The table lists the distance to the site's neighbours and change in volume per atom of 9 point defects in crystals that contain tellurium, calculated with PBEsol in CP2K 2026.2.

```
crystal,crystal structure,defect,mean distance to neighbours (Å),change in volume (%)
CdHgTeSe,P3m1,"Cu-doped, cell of 36 atoms",2.53,-1.971
GeSn2Te2Se,P3m1,"Cu-doped, cell of 24 atoms",2.40,-1.840
ZnTe,zinc blende,3.7% Cl,2.65,0.118
ZnSnTeC,I2_12_12_1,"25% Sb, −1% biaxial strain in the (001) plane",2.26,0.927
Ge2TeS,Pm,"Sb-doped, −1% biaxial strain in the (001) plane, cell of 32 atoms",2.86,-0.136
CdHg5Te6,P1,8.33% Bi,2.96,-1.029
Zn2TeSe,P-4m2,25% Sb,2.60,-0.270
CdHgTeS,P-4m2,25% Ga,2.52,-1.164
CdHg4Te5,I-4m2,"Cu-doped, cell of 30 atoms",2.58,-2.468
```

Highest value of change in volume per atom: ZnSnTeC with 25% Sb, 0.927 %. Lowest value: Cu-doped CdHg4Te5, -2.468 %. The distance to the site's neighbours does not follow the change in volume per atom in any evident way in this table. The 3 crystals that contain zinc have a mean change in volume per atom of 0.258 %. The others have a mean of -1.435 %.